Table of crystals of two elements: density and volume per atom

Calculated density and volume per atom are given for 7 crystals of two elements. The calculations were done with PW91 in VASP. The mean atomic mass was not calculated here. It is given by the chemical formula alone.

| crystal | structure | density (g/cm³) | mean atomic mass (u) | volume per atom (Å³) |
|---|---|---|---|---|
| MnF2 | P4_2/mnm | 3.79 | 31 | 13.57 |
| TaF3 | ReO3 type | 5.63 | 59 | 17.55 |
| WC | WC type | 15.34 | 98 | 10.60 |
| TaP | I4_1md | 11.01 | 106 | 15.98 |
| MoTe2 | P6_3/mmc | 7.09 | 117 | 27.40 |
| In2Au | antifluorite | 9.37 | 142 | 25.20 |
| IrSn2 | fluorite | 10.67 | 143 | 22.29 |

In most cases, a higher mean atomic mass goes with a larger volume per atom. Exceptions may occur. Against this tendency, the volume per atom of IrSn2 (22.29 Å³) is smaller than that of MoTe2 (27.40 Å³), although IrSn2 has a higher mean atomic mass (143 u against 117 u). Of all entries, the volume per atom of MoTe2 is largest (27.40 Å³). That of WC is smallest (10.60 Å³).